The calculated bulk modulus and maximum zone-centre phonon frequency without LO shift of a set of crystals that contain cobalt

For each of 14 crystals that contain cobalt, the table gives the bulk modulus and maximum zone-centre phonon frequency without LO shift, computed with PBE using the CP2K code.

```
crystal       structure  bulk modulus (GPa)  max. phonon at Γ, no LO shift (cm⁻¹)
TaCo2Ir          P4/mmm              276.73                                   236
TaCo2Ru          P4/mmm              258.52                                   234
TaCo2Mo            Cmmm              241.80                                   253
CoRuSi2          P4/mmm              228.74                                   447
CoSi              P2_13              213.60                                   425
MnAlCoSi          F-43m              211.52                                   369
CoPtSi     half-Heusler              199.63                                   375
CoIr2Si6         I4/mmm              173.81                                   385
ZrCoP      half-Heusler              167.34                                   288
AlCoCu2            P2/m              146.37                                   333
LuCo2SiGe          I4mm              141.93                                   407
CoPd2Si6         I4/mmm              135.19                                   380
TiAlCoAg           P4mm              127.81                                   301
AlGaCo     half-Heusler              115.56                                   281
```

No crystal in the table has a maximum zone-centre phonon frequency without LO shift above that of CoRuSi2, which comes to 447 cm⁻¹, and none falls below that of TaCo2Ru, at 234 cm⁻¹. There is no obvious pattern linking the maximum zone-centre phonon frequency without LO shift to the bulk modulus in this set.